Densities of states near the Fermi level across crystals of space group Pm

The numbers in this table are calculated, not measured: densities of states near the Fermi level for 7 crystals of space group Pm, from r2SCAN runs in the unnamed code. All geometries had been relaxed with LDA before this step. The mean atomic mass doesn't depend on the calculations at all. It follows from the formula.

| crystal | mean atomic mass (u) | DOS within 0.2 eV of the Fermi level (states/eV per atom) |
|---|---|---|
| Mn2FeCoB4 | 33.5 | 0.40 |
| FeCoNi2B4 | 34.4 | 0.36 |
| FeCoPd2B4 | 46.4 | 0.28 |
| SrCuSO | 49.8 | 0.32 |
| FeCoPt2B4 | 68.5 | 0.21 |
| CoNiPd2Ge4 | 77.6 | 0.29 |
| PdIrSiGe | 99.8 | 0.17 |

Mn2FeCoB4 comes out with the highest density of states near the Fermi level, 0.40 states/eV per atom. The lowest density of states near the Fermi level belongs to PdIrSiGe, at 0.17 states/eV per atom. There is a general tendency for a higher density of states near the Fermi level to come with a lower mean atomic mass. Compare SrCuSO with FeCoPd2B4: density of states near the Fermi level is 0.32 states/eV per atom and 0.28 states/eV per atom, mean atomic mass is 49.8 u and 46.4 u. So SrCuSO has the higher density of states near the Fermi level but the higher mean atomic mass.